## Calculated minimum direct gaps of crystals of three elements

The table lists the minimum direct gaps of 11 crystals of three elements, calculated with r2SCAN in VASP. Prior to these calculations, the structures were relaxed with PBE. The mean atomic mass column was determined from the composition alone and did not depend on the calculations.

```
crystal           minimum direct gap (eV)  mean atomic mass (u)
Pb8Te7Se (C2/m)                       1.1                164.36
PtSnSe4 (Imma)                        0.6                104.95
Ba2SO (P3m1)                          3.0                 80.68
Ga5As3P2 (R3m)                        1.0                 63.53
Zr3HfS8 (Amm2)                        1.3                 59.05
Ga6AsP5 (R3)                          1.5                 54.01
ZnCdO2 (Cm)                           0.4                 52.45
Sc2CdO4 (spinel)                      3.3                 38.05
Si3GeO8 (Immm)                        4.2                 23.74
Al4GeO8 (C2/m)                        4.5                 23.73
MgSiO3 (R-3)                          6.8                 20.08
```

A tendency was seen for the minimum direct gap to be smaller in crystals with a higher mean atomic mass. For Ba2SO and ZnCdO2, the relation was reversed: Ba2SO had the higher mean atomic mass (80.68 u, compared with 52.45 u), yet its minimum direct gap (3.0 eV) was larger than that of ZnCdO2 (0.4 eV). The minimum direct gap ranged from 0.4 eV for ZnCdO2 to 6.8 eV for MgSiO3.